# The ionisation energy, minimum direct gap and electron affinity of films that contain germanium

The table below lists the ionisation energy, minimum direct gap and electron affinity of 8 films that contain germanium. All values were calculated with MS2 using GPAW. Prior to these calculations, the structures had been relaxed with PBE.

```
crystal       crystal structure                               film  ionisation energy (eV)  minimum direct gap (eV)  electron affinity (eV)
Ge4F(0001)                    –   13 Å, H-capped, F at the surface                   7.130                    0.347                    6.78
Ge4Br(0001)                   –  13 Å, H-capped, Br at the surface                   5.669                    0.355                    5.31
Ge4Cl(0001)                   –  13 Å, H-capped, Cl at the surface                   6.127                    0.376                    5.75
Ge4H(0001)                    –   13 Å, H-capped, H at the surface                   4.594                    0.450                    4.14
Si2Ge(100)                 C2/m                   11.8 Å, H-capped                   4.924                    1.430                    3.49
TiGe2O6(001)                 C2                              5.9 Å                   8.011                    3.238                    4.83
GeO2(0001)               P3_221                              9.6 Å                   8.480                    3.894                    4.64
Cs2GeF6(110)              Fm-3m                              9.7 Å                   8.262                    6.355                    1.91
```

At one end of the range lies Cs2GeF6(110), with a minimum direct gap of 6.355 eV, and at the other end lies Ge4F(0001), with a minimum direct gap of 0.347 eV. A tendency is seen for the minimum direct gap to decrease as the electron affinity increases: crystals with a larger electron affinity mostly show a smaller minimum direct gap. The tendency does not hold for TiGe2O6(001) and Ge4H(0001). Here TiGe2O6(001) has the larger electron affinity (4.83 eV, against 4.14 eV for Ge4H(0001)), but its minimum direct gap, 3.238 eV, is larger than the 0.450 eV found for Ge4H(0001). A further exception is provided by GeO2(0001) and Si2Ge(100). The larger electron affinity is found for GeO2(0001) (4.64 eV against 3.49 eV), yet its minimum direct gap of 3.894 eV is larger than the 1.430 eV obtained for Si2Ge(100).